We calculated maximum shift of a host atom, outward shift of the neighbours and defect formation energy for 16 point defects in crystals that contain silicon. The method was SevenNet-l3i5, and the program was SevenNet 0.13.0.

```
crystal	crystal structure	defect	max. shift of a host atom (Å)	mean outward shift of neighbours (Å)	defect formation energy (eV)
Zr2SiGeO8	I-4	Si-on-Zr antisite (site 1 of 2), cell of 24 atoms	0.467	-0.010	6.088
SiGe3	P-6m2	Ge vacancy (site 3 of 3), cell of 31 atoms	0.421	-0.368	1.382
Si14GeC	P3m1	Si vacancy (site 6 of 14), cell of 47 atoms	0.300	0.171	2.660
Si2GeN4	P2_1/m	Si vacancy (site 1 of 2), cell of 27 atoms	0.247	0.170	11.014
MoSiGe	Pmn2_1	Ge vacancy (8-fold site), cell of 23 atoms	0.241	-0.087	1.394
SiGeO4	Pmmm	Si vacancy (site 1 of 2), cell of 35 atoms	0.218	0.150	13.862
TiSi2	Fddd	Si vacancy, −3% biaxial strain in the (010) plane, cell of 35 atoms	0.209	-0.058	1.632
CoNiSi4	R-3m	Co-on-Si antisite (10-fold site), cell of 24 atoms	0.184	-0.051	0.453
Al2SiO5	Pnma	Al vacancy (4-fold site), cell of 31 atoms	0.180	0.104	12.540
PdPtSi	Amm2	Si vacancy (next to 5 Pd and 4 Pt), cell of 35 atoms	0.159	-0.026	1.927
NbWSi4	C2/m	Si-on-W antisite, cell of 36 atoms	0.097	0.068	3.007
SiGe4SnN8	C2/m	Si-on-Ge antisite (6-fold site), cell of 28 atoms	0.078	-0.071	-2.132
VCo2MoSi2	P-4m2	Co-on-V antisite, cell of 24 atoms	0.068	0.005	1.189
Si3Ge	C2	Si-on-Ge antisite, cell of 24 atoms	0.057	-0.045	0.402
WSi2	I4/mmm	W vacancy, cell of 26 atoms	0.050	0.011	2.858
SiGe	wurtzite	Si-on-Ge antisite, cell of 36 atoms	0.048	-0.047	0.042
```

Of all entries, the Si vacancy in SiGeO4 has the highest defect formation energy (13.862 eV). The Si-on-Ge antisite in SiGe4SnN8 has the lowest (-2.132 eV). Where the defect formation energy is higher, the outward shift of the neighbours is usually larger too. The tendency does not hold for the Ge vacancy in SiGe3 and the Si-on-Ge antisite in SiGe. The Ge vacancy in SiGe3 has a higher defect formation energy (1.382 eV vs. 0.042 eV). Its outward shift of the neighbours is nonetheless smaller (-0.368 Å vs. -0.047 Å).